Here are calculated values for 10 crystals of space group P4/nmm, covering maximum atomic spin moment and volume per atom, obtained with PBEsol using VASP 6.6.1. Keep in mind that this kind of calculation says nothing about whether every one of these crystals can be made. Some are known only on paper.

| crystal | max. spin moment of an atom (μB) | volume per atom (Å³) |
|---|---|---|
| CrWS6 | 0.333 | 27.3 |
| LaCoPS | 0.390 | 17.5 |
| CoNi | 1.627 | 10.4 |
| CoNiPt | 1.748 | 12.1 |
| KCrAs | 1.884 | 26.8 |
| MnFe | 2.129 | 10.7 |
| CeMnSbO | 2.184 | 17.7 |
| CaFeSbF | 2.364 | 17.8 |
| ZnAlFe2Co4 | 2.643 | 11.0 |
| CsMnAs | 3.274 | 34.8 |

The volume per atom is largest for CsMnAs, at 34.8 Å³, and smallest for CoNi, at 10.4 Å³. There is no obvious connection between the maximum atomic spin moment and the volume per atom across these crystals. The mean volume per atom is 12.8 Å³ over the 4 crystals that contain cobalt and 22.5 Å³ over the others.